Calculations with r2SCAN+D3(BJ)-ATM in the unnamed plane-wave code gave the formation energy and minimum optical phonon frequency of 15 crystals that contain strontium. These values are collected in the table.

| crystal | formation energy (eV/atom) | min. optical phonon at Γ (cm⁻¹) |
|---|---|---|
| Sr2NbInO6 (Fm-3m) | −2.90 | −170.9 |
| Sr2NbGaO6 (Fm-3m) | −3.02 | −97.2 |
| Sr2TaAlO6 (Fm-3m) | −3.42 | 44.5 |
| SrCa2As2 (P-3m1) | −1.42 | 100.0 |
| Sr2NbAlO6 (Fm-3m) | −3.34 | 40.8 |
| Sr2ScNbO6 (Fm-3m) | −3.45 | −153.6 |
| Sr2HfSnO6 (Fm-3m) | −3.10 | −161.8 |
| Sr2HfSiO6 (Fm-3m) | −3.44 | 96.6 |
| SrCaHf2O6 (Cmmm) | −3.65 | −96.6 |
| Sr2LaNbO6 (Fm-3m) | −3.18 | −211.7 |
| SrHgPI (Pmm2) | −0.93 | 41.1 |
| Sr2HfGeO6 (Fm-3m) | −3.13 | −82.6 |
| SrF2 (fluorite) | −4.28 | 226.0 |
| Sr2TiO4 (I4/mmm) | −3.40 | 119.8 |
| SrSi2 (P6/mmm) | −0.38 | −84.9 |

In minimum optical phonon frequency, SrF2 leads the table with 226.0 cm⁻¹. Sr2LaNbO6 comes last with −211.7 cm⁻¹. The formation energy and the minimum optical phonon frequency are not clearly related here. Split the table in two. The 5 crystals that contain niobium average −118.5 cm⁻¹ in minimum optical phonon frequency. The others average 20.2 cm⁻¹. The formation energy is almost equal for Sr2ScNbO6 (−3.45 eV/atom) and Sr2HfSiO6 (−3.44 eV/atom). The minimum optical phonon frequency is not: −153.6 cm⁻¹ for Sr2ScNbO6, 96.6 cm⁻¹ for Sr2HfSiO6. One element moves down a group in the series Sr2HfSiO6 96.6 cm⁻¹, Sr2HfGeO6 −82.6 cm⁻¹, Sr2HfSnO6 −161.8 cm⁻¹. The minimum optical phonon frequency goes down every time. Read negative phonon frequencies in the table as imaginary. Where they occur, the structure is not stable in this form. Calculations of this kind do not show whether all these crystals can be made. Some exist only on paper.